For this exercise we take 12 point defects in crystals that contain tantalum and tabulate their change in volume per atom and distance to the site's neighbours. Every value was calculated with r2SCAN+D3(BJ), using VASP.

| crystal | crystal structure | defect | change in volume (%) | mean distance to neighbours (Å) |
|---|---|---|---|---|
| Ta2CuS4 | P3m1 | C-doped, cell of 28 atoms | -0.89 | 1.922 |
| TaWTe2Se2 | P3m1 | P-doped, cell of 24 atoms | -1.55 | 2.436 |
| TaS2 | P6_3/mmc | P-doped, cell of 24 atoms | -0.76 | 2.451 |
| Ta2WMoS8 | Pmm2 | 6.25% Cl | -0.19 | 2.509 |
| Ta2Mo2Se7S | P3m1 | 4.76% As | -0.25 | 2.522 |
| HfTaSnSe6 | P3m1 | Al-doped, cell of 36 atoms | -1.85 | 2.561 |
| HfTaSe4 | P-3m1 | As-doped, cell of 24 atoms | -1.16 | 2.625 |
| TaMoSe4 | P-6m2 | Te-doped, cell of 24 atoms | 1.81 | 2.761 |
| Ta2Se | P4/nmm | Te-doped, cell of 24 atoms | 2.21 | 2.887 |
| TaWS4 | P-6m2 | 25% Sb | 5.94 | 2.887 |
| HfTaTe4 | P2/m | I-doped, cell of 24 atoms | 1.21 | 2.970 |
| Ta2W2TeS7 | P3m1 | Bi-doped, cell of 36 atoms | 0.50 | 3.105 |

- No crystal in the table exceeds the change in volume per atom of TaWS4 with 25% Sb, which is 5.94 %, and none falls below that of Al-doped HfTaSnSe6, which is -1.85 %.
- As a general tendency, where the change in volume per atom is larger, the distance to the site's neighbours is larger too.
- Compare C-doped Ta2CuS4 with Al-doped HfTaSnSe6. The change in volume per atom of C-doped Ta2CuS4 is larger (-0.89 % against -1.85 %), while its distance to the site's neighbours is smaller (1.922 Å against 2.561 Å).